### Volume per atom, formation energy and maximum atomic spin moment of crystals of space group C2/c

We calculated the volume per atom, formation energy and maximum atomic spin moment for 9 crystals of space group C2/c, using PBE+U in VASP 6.6.1, and collected the results in the table that follows. Unlike the other columns, the mean atomic mass follows from the formula alone.

```
crystal	volume per atom (Å³)	formation energy (eV/atom)	mean atomic mass (u)	max. spin moment of an atom (μB)
Sr3MnTlO6	14.8	-2.451	56.20	3.84
VTlGeO5	13.0	-1.934	50.99	1.09
Ni2Te3O8	14.7	-1.463	48.32	1.79
Sr3MnInO6	14.4	-2.643	48.06	3.83
Mg2Ta2VO8	11.7	-3.126	45.34	2.67
Sr3MnGaO6	13.9	-2.701	43.96	3.87
NiHgP2O7	14.0	-2.084	39.38	1.82
MnFeCu2O4	10.8	-1.298	37.73	4.47
ZnAl2Fe2O7	12.7	-2.384	28.59	4.26
```

Looking across the table, a larger volume per atom tends to come with a higher mean atomic mass. An exception is Sr3MnInO6: its volume per atom is larger than that of VTlGeO5 (14.4 Å³ against 13.0 Å³), yet its mean atomic mass is lower (48.06 u against 50.99 u).